## Calculated elastic constant C11, maximum zone-centre phonon frequency without LO shift, Young's modulus and electronic permittivity for crystals that contain fluorine

For 18 crystals that contain fluorine, the elastic constant C11, maximum zone-centre phonon frequency without LO shift, Young's modulus and electronic permittivity were calculated with PBE. The calculations were done in VASP. The table shows the results.

| crystal | C11 (GPa) | max. phonon at Γ, no LO shift (cm⁻¹) | Young's modulus (GPa) | electronic relative permittivity |
|---|---|---|---|---|
| KAgSnF6 (F-43m) | 56.95 | 517.39 | 22.5 | 2.31 |
| CsNaF2 (P4/mmm) | 42.95 | 241.89 | 32.8 | 2.12 |
| CsHgF3 (cubic perovskite) | 80.56 | 319.90 | 44.9 | 3.22 |
| Cs2GeF6 (Fm-3m) | 22.91 | 550.11 | 15.8 | 2.02 |
| CsRbSiF6 (F-43m) | 26.42 | 686.51 | 18.1 | 1.92 |
| Ca3PF3 (Pm-3m) | 107.58 | 389.87 | 81.6 | 3.52 |
| Sr3CdF8 (Pm-3m) | 125.15 | 350.80 | 72.0 | 2.35 |
| NaTiTlF6 (F-43m) | 52.86 | 574.63 | 35.3 | 2.43 |
| Cs2IF (R-3m) | 15.03 | 128.39 | 11.5 | 2.69 |
| Ag2SiF6 (Fm-3m) | 42.47 | 683.26 | 19.1 | 2.54 |
| Na2NiF6 (Fm-3m) | 46.26 | 635.23 | 35.9 | 2.57 |
| BaSrF4 (R-3m) | 90.17 | 292.08 | 68.2 | 2.28 |
| CsF (rock salt) | 39.17 | 102.90 | 25.5 | 2.29 |
| RbCdF3 (cubic perovskite) | 102.10 | 382.43 | 60.0 | 2.39 |
| Li2ClF (P4/mmm) | 82.75 | 476.38 | 65.5 | 2.54 |
| YHF2 (P4/mmm) | 201.37 | 1327.59 | 65.4 | 2.33 |
| SrCa2F6 (I4/mmm) | 116.42 | 391.34 | 90.2 | 2.24 |
| Cs2NiF6 (Fm-3m) | 25.14 | 591.79 | 17.6 | 2.27 |

Most crystals with a higher elastic constant C11 also show a higher Young's modulus. This does not have to hold for every pair. Comparing YHF2 and Ca3PF3 shows an exception. The elastic constant C11 is higher for YHF2 (201.37 GPa) than for Ca3PF3 (107.58 GPa). The Young's modulus, however, is lower for YHF2 (65.4 GPa) than for Ca3PF3 (81.6 GPa). YHF2 has an elastic constant C11 of 201.37 GPa. This is the highest elastic constant C11 in the table. Cs2IF has the lowest elastic constant C11, at 15.03 GPa.